Single layers: minimum direct gap, ionisation energy and energy above the bulk

The table lists minimum direct gap, ionisation energy and energy above the bulk for 11 single layers. All values were calculated with PBEsol+D3(BJ) in SIESTA.

| crystal | minimum direct gap (eV) | ionisation energy (eV) | energy above the bulk (J/m²) |
|---|---|---|---|
| GaSe | 2.4 | 5.90 | 0.5 |
| CdH2O2 | 2.5 | 4.37 | 1.0 |
| Bi3SbTe6 | 1.2 | 5.17 | 0.8 |
| SnSe2 | 1.2 | 5.99 | 0.7 |
| MgCdH4O4 | 3.0 | 4.16 | 1.0 |
| Bi2Te3 | 1.3 | 5.33 | 0.8 |
| Bi2Se3 | 1.4 | 5.96 | 0.8 |
| InTe | 2.0 | 5.43 | 0.6 |
| ZnCdCl4 | 4.4 | 7.89 | 0.3 |
| MgBr2 | 5.2 | 7.15 | 0.4 |
| LiBiBr2Cl2 | 3.2 | 6.73 | 0.4 |

Crystals with a higher ionisation energy mostly have a lower energy above the bulk. The tendency does not hold for SnSe2 and GaSe. The ionisation energy is 5.99 eV for SnSe2 and 5.90 eV for GaSe. The energy above the bulk is 0.7 J/m² for SnSe2 and 0.5 J/m² for GaSe, so higher for SnSe2. A further exception is Bi2Se3 compared with InTe. Bi2Se3 has a higher ionisation energy (5.96 eV vs. 5.43 eV), but its energy above the bulk is higher (0.8 J/m² vs. 0.6 J/m²). Compare GaSe and Bi2Se3. The ionisation energy is almost equal (5.90 eV, 5.96 eV). The energy above the bulk is not (0.5 J/m², 0.8 J/m²).